I ran LDA calculations in GPAW for 8 crystals of space group I-4 that contain phosphorus. The table gives the resulting lattice parameter a and minimum direct gap for each of them.

```
crystal	a (Å)	minimum direct gap (eV)
BPO4	4.306	7.692
AlPO4	4.962	5.710
GaPO4	4.834	4.900
MgCdGe2P4	5.677	1.368
BPSe4	5.517	1.367
MgCdSi2P4	5.618	1.306
ZnCdGe2P4	5.507	1.054
MgCdSn2P4	5.825	0.888
```

Of all entries, MgCdSn2P4 has the largest lattice parameter a, at 5.825 Å, and BPO4 the smallest, at 4.306 Å. A larger lattice parameter a tends to come with a smaller minimum direct gap here, although the pattern is not strict. There are exceptions, such as MgCdGe2P4 and ZnCdGe2P4: MgCdGe2P4 has the larger lattice parameter a (5.677 Å against 5.507 Å), yet its minimum direct gap is larger (1.368 eV against 1.054 eV). I expected a steady trend along BPO4 4.306 Å, AlPO4 4.962 Å, GaPO4 4.834 Å, a series in which just one element moves down a group, but the lattice parameter a changes direction. Whether all of these crystals can be made is not something these calculations show. Some of them exist only on paper.